**Mean nearest-neighbour distance and density of crystals that contain nickel**

Calculated mean nearest-neighbour distance and density for 16 crystals that contain nickel follow. Method: MACE-MPA-0, program: MACE. The mean atomic mass column comes from the chemical formula, not from the calculations.

| crystal | mean atomic mass (u) | mean nearest-neighbour distance (Å) | density (g/cm³) |
|---|---|---|---|
| FeCoNi2B4 (Pm) | 34.4 | 1.9514 | 7.273 |
| Co3Ni5B4 (Amm2) | 42.8 | 2.1176 | 8.111 |
| Ga3Ni9C (P4/mmm) | 57.6 | 2.2504 | 8.526 |
| CoNiPdRuSi8 (Cm) | 45.8 | 2.3411 | 5.282 |
| NiPtSi (Amm2) | 94.0 | 2.3527 | 11.796 |
| TiNi2WSi4 (P2/m) | 57.7 | 2.3824 | 7.281 |
| BaNiS3 (P6_3/mmc) | 58.4 | 2.4886 | 4.555 |
| CaNiAgP2 (I-4m2) | 53.7 | 2.5009 | 5.356 |
| CoNiAg (P3m1) | 75.2 | 2.5090 | 9.283 |
| Fe5NiRh4 (P4/m) | 75.0 | 2.5487 | 9.325 |
| AlNi2W (Heusler) | 82.1 | 2.5572 | 10.585 |
| Ni5CuBi2 (Amm2) | 96.9 | 2.5582 | 10.996 |
| CoNi3Sn4 (P2/m) | 88.7 | 2.5901 | 8.415 |
| Ni4Ir5 (I4/mmm) | 132.9 | 2.6173 | 16.778 |
| NiPtRu2 (C2/m) | 114.0 | 2.6198 | 13.834 |
| Al5NiW2 (P4/mmm) | 70.2 | 2.6389 | 8.171 |

Mean nearest-neighbour distance is largest for Al5NiW2, at 2.6389 Å, and smallest for FeCoNi2B4, at 1.9514 Å. Mean nearest-neighbour distance and mean atomic mass tend to rise together: where mean nearest-neighbour distance is larger, mean atomic mass is usually higher. Al5NiW2 and NiPtSi go against this tendency. Al5NiW2 has the larger mean nearest-neighbour distance (2.6389 Å against 2.3527 Å), yet its mean atomic mass is lower: 70.2 u against 94.0 u. Similar mean nearest-neighbour distance does not mean similar mean atomic mass. NiPtRu2: 2.6198 Å, 114.0 u. Al5NiW2: 2.6389 Å, 70.2 u.